Here are the calculated bulk modulus and transverse speed of sound for 14 crystals of space group F-43m that contain silicon, obtained with MACE-MPA-0 in MACE 0.3.16.

```
crystal,bulk modulus (GPa),transverse speed of sound (km/s)
SiSn6O8,25.16,1.5
SiPb6O8,32.48,1.5
ZrSiO4,99.46,2.7
SiGeO4,128.16,4.2
Mg4SiPbO8,143.14,3.8
Mg4TiSiO8,160.73,5.1
AlCo4SiO8,172.75,3.3
TiNi4SiO8,173.81,3.8
MnAlCoSi,184.44,3.9
CrCoRuSi,218.74,2.7
MnCoOsSi,218.76,3.0
MnCoIrSi,226.85,2.5
FeCoRuSi,241.40,3.5
NbFeCoSi,286.54,3.0
```

Of the crystals in the table, NbFeCoSi has the highest bulk modulus, 286.54 GPa, and SiSn6O8 the lowest bulk modulus, 25.16 GPa. In this table the bulk modulus and the transverse speed of sound show no clear relation. Averaged over the 8 crystals that contain oxygen, the bulk modulus is 116.96 GPa, against 229.46 GPa for the rest.